Band gaps across crystals that contain barium

Table of band gaps for 10 crystals that contain barium. The calculations were done in FLEUR MaX-R8.1 with WC. The crystal structures were relaxed beforehand with PBEsol. Mean atomic mass is worked out from the formula, not computed in the runs.

| crystal | band gap (eV) | mean atomic mass (u) |
|---|---|---|
| BaPbH6 (R-3m) | 0.000 | 43.8 |
| Ba2CoWO6 (Fm-3m) | 0.000 | 61.3 |
| Ba3PN (Pm-3m) | 0.000 | 91.4 |
| BaSi2 (P6/mmm) | 0.000 | 64.5 |
| BaRh2P2 (I4/mmm) | 0.000 | 81.0 |
| Ba2TeS (R-3m) | 1.428 | 108.6 |
| Ba2CaMoO6 (Fm-3m) | 2.143 | 50.7 |
| Ba2HfTiO6 (Fm-3m) | 2.456 | 59.7 |
| Ba2CdWO6 (Fm-3m) | 3.059 | 66.7 |
| BaCl2 (fluorite) | 5.622 | 69.4 |

Knowing the mean atomic mass here doesn't tell you much about the band gap.